## Calculated maximum zone-centre phonon frequency without LO shift and elastic constant C13 of crystals that contain arsenic

Here 17 crystals that contain arsenic are set out with their maximum zone-centre phonon frequency without LO shift and elastic constant C13. None of these figures is measured: each was computed with SevenNet-l3i5 in SevenNet.

```
crystal            max. phonon at Γ, no LO shift (cm⁻¹)  C13 (GPa)
Na2LiAsO4 (P-6m2)                                 884.1       24.5
Rb3As5O9 (P31m)                                   803.1        6.2
K3As5O9 (P31m)                                    802.0        4.3
Tl3As5O9 (P31m)                                   792.5        3.1
Al2Ga3AsP4 (R3m)                                  408.5       39.4
GaInAsN (P3m1)                                    399.4       36.9
CdCoSi2As2 (R3m)                                  364.9       58.4
AlGa2As3 (P3m1)                                   338.4       36.3
Cr6As5P (R32)                                     310.1       64.4
Ga3In4As7 (R3m)                                   227.8       32.3
CaYAsS (P4/mmm)                                   223.2       26.7
Cu5As (R32)                                       220.8      112.0
GaIn4As5 (R3m)                                    219.1       31.9
Cu3AsSe3 (R3c)                                    216.6       -4.3
BaCaAs (I4/mmm)                                   215.7       18.0
In2SbAs (P3m1)                                    197.0       28.6
Mn2Cu2BiAs (P4mm)                                 189.8       28.2
```

Setting the elastic constant C13 against the maximum zone-centre phonon frequency without LO shift, we find no consistent pattern in these crystals. Averaged over the 4 crystals that contain oxygen, the elastic constant C13 comes to 9.5 GPa, compared with 39.1 GPa for the rest.